Calculated band gaps for crystals that contain fluorine

Listed below are 10 crystals that contain fluorine with their band gaps, as calculated with LDA in Elk 10.4.9. The crystal structures had been relaxed beforehand with PBE. The column of mean atomic masses was obtained from the formulas, not from the calculations.

```
crystal           structure  mean atomic mass (u)  band gap (eV)
CsHgF3     cubic perovskite                  78.1            0.4
HgF2               fluorite                  79.5            0.7
CsCdF3     cubic perovskite                  60.5            3.0
InF3              ReO3 type                  43.0            3.3
ZnF2               P4_2/mnm                  34.5            3.3
Cs2SrPbF6             Fm-3m                  67.5            4.7
Ba3CaF8               Pm-3m                  50.3            5.7
Ca3MgF8                Cmmm                  24.7            6.2
MgF2               P4_2/mnm                  20.8            6.5
AlF3              ReO3 type                  21.0            7.1
```

Of the crystals listed, AlF3 had the largest band gap, 7.1 eV, and CsHgF3 had the smallest band gap, 0.4 eV. The table showed a tendency for crystals of larger band gap to have a lower mean atomic mass. The tendency did not hold for Ba3CaF8 and ZnF2. With a larger band gap (5.7 eV against 3.3 eV), Ba3CaF8 nevertheless had the higher mean atomic mass of the two (50.3 u against 34.5 u).

Calculations with LDA usually underestimate band gaps compared with measurement, so the values here were expected to be too small.